Distance to the site's neighbours, substitution energy, change in volume per atom and density of states near the Fermi level of sulfur-doped crystals

Calculations with PBE in the unnamed plane-wave code gave distance to the site's neighbours, substitution energy, change in volume per atom and density of states near the Fermi level for 11 sulfur-doped crystals. The results are listed below.

| crystal | crystal structure | defect | mean distance to neighbours (Å) | substitution energy (eV) | change in volume (%) | DOS within 0.4 eV of the Fermi level (states/eV per atom) |
|---|---|---|---|---|---|---|
| Hf3TiC2N2 | P4mm | S-doped, cell of 32 atoms | 2.477 | 1.0 | 2.850 | 0.217 |
| Si6GeC5 | Cm | S-doped, cell of 36 atoms | 2.177 | 1.2 | 3.656 | 0.146 |
| Sr2MgReO6 | Fm-3m | S-doped, cell of 40 atoms | 2.275 | 3.8 | 3.941 | 0.302 |
| SiSn | Pmma | S-doped, cell of 32 atoms | 2.751 | -0.8 | -2.234 | 0.151 |
| TaWMoP3 | P3m1 | S-doped, cell of 24 atoms | 2.504 | 0.6 | -0.098 | 0.444 |
| Sc8P3I3 | C2/m | S-doped, cell of 28 atoms | 2.526 | -3.5 | -3.315 | 0.724 |
| Al2PN | C222 | S-doped, +0.8% biaxial strain in the (110) plane, cell of 32 atoms | 2.355 | -1.2 | -0.351 | 0.061 |
| NbMo3C2N2 | P3m1 | S-doped, +1.2% biaxial strain in the (0001) plane, cell of 32 atoms | 2.354 | 1.5 | 1.301 | 0.307 |
| Rb3As | P6_3/mmc | S-doped, cell of 24 atoms | 3.848 | -1.3 | -0.224 | 0.146 |
| Zr8CN7 | C2/m | S-doped, cell of 32 atoms | 2.498 | 1.9 | 2.930 | 0.311 |
| FeNiB2 | Pmn2_1 | S-doped, cell of 32 atoms | 2.171 | 2.8 | 3.191 | 0.515 |

The substitution energy is highest for S-doped Sr2MgReO6 (3.8 eV) and lowest for S-doped Sc8P3I3 (-3.5 eV). A larger change in volume per atom mostly goes with a higher substitution energy. S-doped Si6GeC5 does not follow this. Its change in volume per atom is larger than that of S-doped Zr8CN7, 3.656 % against 2.930 %. Yet its substitution energy is lower: 1.2 eV against 1.9 eV. S-doped Rb3As and S-doped SiSn likewise do not follow the tendency. For S-doped Rb3As, the change in volume per atom is -0.224 %. For S-doped SiSn, it is -2.234 %. The substitution energy is -1.3 eV for S-doped Rb3As and -0.8 eV for S-doped SiSn. So S-doped Rb3As has the larger change in volume per atom, but its substitution energy is lower. The mean substitution energy is -1.4 eV for the 3 crystals that contain phosphorus. It is 1.3 eV for the rest. The defects carry no charge. Their energies assume atoms are exchanged with the pure elements.